Using SevenNet 0.13.0 with SevenNet-l3i5+D3(BJ), the volume per atom, longitudinal speed of sound and Young's modulus were calculated for 10 crystals of four elements, and the table below presents them side by side.

| crystal | volume per atom (Å³) | longitudinal speed of sound (km/s) | Young's modulus (GPa) |
|---|---|---|---|
| RbInH8N4 (P4/n) | 11.138 | 3.115 | 21.91 |
| MgCd3Te2Se2 (P3m1) | 31.207 | 3.335 | 30.56 |
| Si2GeSnO8 (P1) | 16.385 | 3.707 | 39.20 |
| LiGaSeS (I2_12_12_1) | 20.955 | 4.248 | 47.43 |
| In2Cd3SnO8 (Cm) | 14.562 | 4.827 | 69.70 |
| Ca8BiAs3O2 (Amm2) | 23.248 | 4.826 | 72.71 |
| LiPbBO4 (I-4) | 11.818 | 4.370 | 78.97 |
| Mg4ZnCdO6 (Pm) | 10.130 | 7.252 | 208.67 |
| Ti2SiGeO8 (I-4m2) | 10.233 | 8.981 | 217.62 |
| NaLiAl2O4 (C2/m) | 8.817 | 8.866 | 235.94 |

Crystals with a higher longitudinal speed of sound tend to have a higher Young's modulus as well, although this is a tendency rather than a strict rule. Compare In2Cd3SnO8 with LiPbBO4: In2Cd3SnO8 has the higher longitudinal speed of sound, 4.827 km/s against 4.370 km/s, while its Young's modulus of 69.70 GPa is lower than the 78.97 GPa of LiPbBO4. Averaged over the 7 crystals that contain oxygen, the longitudinal speed of sound comes to 6.118 km/s. The remaining crystals give a mean of 3.566 km/s.